Calculations with PBE, run in Quantum ESPRESSO, supply the formation energies of the 16 crystals that contain aluminium in the table. The calculations play no part in the mean atomic mass, which the formula already gives.

| crystal | structure | formation energy (eV/atom) | mean atomic mass (u) |
|---|---|---|---|
| Al3B2Sb4As | Imm2 | 0.1816 | 66.45 |
| Al3Mo2 | I4/mmm | -0.0943 | 54.57 |
| Al6Co | Immm | -0.1161 | 31.55 |
| AlIn6Sb7 | R3 | -0.1293 | 112.02 |
| AlGa3Sb2As2 | Pmm2 | -0.2395 | 78.69 |
| Al3InSb2P2 | Pm | -0.2634 | 62.65 |
| AlGa2In2P5 | R3m | -0.3584 | 55.09 |
| Al5GaAs2P4 | Pm | -0.5492 | 39.86 |
| Sc2AlIn3N6 | Fmmm | -0.5582 | 45.45 |
| Al7As3P4 | R3m | -0.5638 | 38.40 |
| AlGaSe3 | R-3 | -0.5950 | 66.72 |
| Al2Ni3Pt3 | Pmmm | -0.6066 | 101.91 |
| AlGa5N6 | P3m1 | -0.6098 | 38.30 |
| Al6Ni2PtRh2Ir | I4mm | -0.8617 | 72.70 |
| ScAlN2 | R-3m | -1.4840 | 24.99 |
| AlGaIn2O4 | P-6m2 | -1.7496 | 48.79 |

In this set, the mean atomic mass does not follow the formation energy in any recognizable way. AlGaIn2O4 has the lowest formation energy of the set and Al3B2Sb4As the highest, with -1.7496 eV/atom and 0.1816 eV/atom.